The table lists 13 crystals that contain germanium together with their minimum direct gaps, as calculated with PBEsol in CP2K. All geometries come from an earlier relaxation with PBE. The mean atomic mass in the table follows from the formula alone, so no calculation was needed for it.

| crystal | structure | mean atomic mass (u) | minimum direct gap (eV) |
|---|---|---|---|
| Si10GeSn | Cm | 39.35 | 0.5 |
| Ge5SnN8 | R-3m | 42.42 | 1.1 |
| Hf3Ge3N8 | Cc | 61.82 | 2.2 |
| SiGeO4 | Cc | 27.45 | 4.2 |
| Si3Ge3N8 | Cc | 29.59 | 3.1 |
| Si2GeN4 | P2_1/m | 26.40 | 3.7 |
| Ge3SnO8 | Pmmm | 38.72 | 0.6 |
| Hf4SiGeSn2O16 | Pmmm | 54.50 | 1.7 |
| Ge2N2O | Cmc2_1 | 37.85 | 2.6 |
| SiGeO4 | P-6m2 | 27.45 | 3.9 |
| Si2GeN4 | Cc | 26.40 | 3.2 |
| ZrGe3O8 | Pmmm | 36.43 | 0.8 |
| Si4GeSn | Imm2 | 50.61 | 0.3 |

None of the other crystals reaches the minimum direct gap of SiGeO4 (Cc), which is 4.2 eV, and none goes below that of Si4GeSn, which is 0.3 eV. Where the mean atomic mass is higher, the minimum direct gap is usually smaller. Hf3Ge3N8 and Si10GeSn go against this. The mean atomic mass of Hf3Ge3N8 is higher (61.82 u versus 39.35 u), but its minimum direct gap, 2.2 eV, is larger than the 0.5 eV of Si10GeSn.